Maximum shift of a host atom, gap between filled and empty levels, defect formation energy and outward shift of the neighbours across silicon vacancies

The maximum shift of a host atom, gap between filled and empty levels, defect formation energy and outward shift of the neighbours shown below for 8 silicon vacancies were calculated with r2SCAN+rVV10, with every run done in the unnamed plane-wave code.

```
crystal        crystal structure                                      defect  max. shift of a host atom (Å)  gap between filled and empty levels (eV)  defect formation energy (eV)  mean outward shift of neighbours (Å)
SiGeO4                      Cmmm                Si vacancy, cell of 23 atoms                            0.2                                     0.000                          15.4                                 0.122
SiC4                        R-3m                Si vacancy, cell of 69 atoms                            0.2                                     0.065                           6.1                                -0.090
Si3N4                     P6_3/m                Si vacancy, cell of 41 atoms                            0.2                                     0.000                           9.1                                 0.114
Si3Ge2                      Imm2  Si vacancy (site 1 of 6), cell of 29 atoms                            0.2                                     0.000                           3.9                                -0.178
Zn2SiO4                    I-42d                Si vacancy, cell of 27 atoms                            0.4                                     1.032                          14.7                                 0.187
ZrHf2Si4SnO16               Immm  Si vacancy (site 2 of 2), cell of 23 atoms                            0.6                                     0.345                          13.3                                 0.295
CdSiSnO5                    C2/c                Si vacancy, cell of 47 atoms                            0.7                                     0.221                          13.5                                -0.063
Tl2HgSiTe4                 I-42m                Si vacancy, cell of 31 atoms                            0.9                                     0.612                           2.2                                 0.547
```

There is a general trend for the maximum shift of a host atom and the gap between filled and empty levels to rise together, although it does not hold for every crystal. The Si vacancy in CdSiSnO5 goes against the trend when set beside the Si vacancy in Zn2SiO4. Its maximum shift of a host atom is larger, 0.7 Å against 0.4 Å, while its gap between filled and empty levels is smaller, 0.221 eV against 1.032 eV. Each defect is neutral, and its energy is for atoms exchanged with the pure elements.